The table below collects the substitution energy, change in volume per atom and distance to the site's neighbours for 8 point defects in crystals that contain aluminium, computed with PBE in VASP 6.6.1.

```
crystal    crystal structure                      defect  substitution energy (eV)  change in volume (%)  mean distance to neighbours (Å)
Al5GaN6                   Cm  Ge-doped, cell of 24 atoms                     4.640                  2.49                             2.03
AlGa2Sb3                P3m1  Be-doped, cell of 24 atoms                     0.781                 -2.69                             2.49
BaSrAl8                 C2/m  Zn-doped, cell of 30 atoms                    -0.205                 -0.48                             2.65
Cr2Al                 I4/mmm  Si-doped, cell of 27 atoms                    -0.372                 -1.07                             2.70
AlAg                    P2/m  Zn-doped, cell of 32 atoms                     0.091                 -0.58                             2.88
AlGa3AsN3               P3m1   C-doped, cell of 32 atoms                     0.952                 -0.40                             1.98
GaAlSb2                P-4m2  Zn-doped, cell of 32 atoms                     0.377                 -0.36                             2.66
AlNi               CsCl type  In-doped, cell of 32 atoms                     1.602                  1.95                             2.61
```

Broadly, crystals with a higher substitution energy also have a larger change in volume per atom, though not every pair follows this. One exception is Be-doped AlGa2Sb3 against Zn-doped BaSrAl8: Be-doped AlGa2Sb3 has the higher substitution energy (0.781 eV against -0.205 eV), yet its change in volume per atom is smaller, -2.69 % against -0.48 %. Nothing in the table has a change in volume per atom above that of Ge-doped Al5GaN6, 2.49 %, or below that of Be-doped AlGa2Sb3, -2.69 %.

Every defect is neutral. Its energy is for atoms exchanged with the pure elements.